### Point defects in crystals that contain oxygen compared by change in volume per atom, distance to the site's neighbours and maximum gap near the Fermi level

Each row of the table is one of 11 point defects in crystals that contain oxygen, and the columns give the change in volume per atom, distance to the site's neighbours and maximum gap near the Fermi level. These values were obtained by calculation with PBEsol in the unnamed code.

```
crystal    crystal structure                      defect  change in volume (%)  mean distance to neighbours (Å)  max. gap near the Fermi level (eV)
SiO2                    Ibam                    4.17% Se                   6.0                             2.22                               4.005
ZrO2                  Pca2_1   F-doped, cell of 24 atoms                   0.9                             2.23                               3.750
Ba2LaNbO6               C2/m                    16.7% Sn                   0.5                             2.08                               3.270
ScGaO3                   R3c                      25% Sn                   2.3                             2.21                               2.421
Ta2O5                   Pmmn                     6.25% V                  -0.9                             1.92                               1.659
GeO2                    Pbcn  Ni-doped, cell of 24 atoms                  -0.8                             1.88                               0.938
GaCuW2O8                  P2                     3.12% N                   0.1                             1.91                               0.760
AlAgO2                  R-3m   P-doped, cell of 52 atoms                   2.8                             2.32                               0.720
NiO                     R-3m   V-doped, cell of 52 atoms                   0.6                             2.03                               0.712
Ta2NiO6             P4_2/mnm                      25% Cr                  -0.1                             2.00                               0.685
Mg2ZnCdO4             P4/mmm   P-doped, cell of 32 atoms                   4.7                             2.39                               0.261
```

Scanning the change in volume per atom column, you will find the largest value for SiO2 with 4.17% Se, at 6.0 %, and the smallest for Ta2O5 with 6.25% V, at -0.9 %. There is a tendency here, though not a strict law. A larger distance to the site's neighbours generally goes with a larger change in volume per atom. The trend breaks for P-doped AlAgO2 and SiO2 with 4.17% Se: P-doped AlAgO2 has a larger distance to the site's neighbours (2.32 Å, against 2.22 Å for SiO2 with 4.17% Se), but the change in volume per atom of P-doped AlAgO2 is smaller, at 2.8 % against 6.0 %. Compare SiO2 with 4.17% Se and ScGaO3 with 25% Sn. Their distance to the site's neighbours is almost identical (2.22 Å and 2.21 Å), while their change in volume per atom differs clearly (6.0 % and 2.3 %).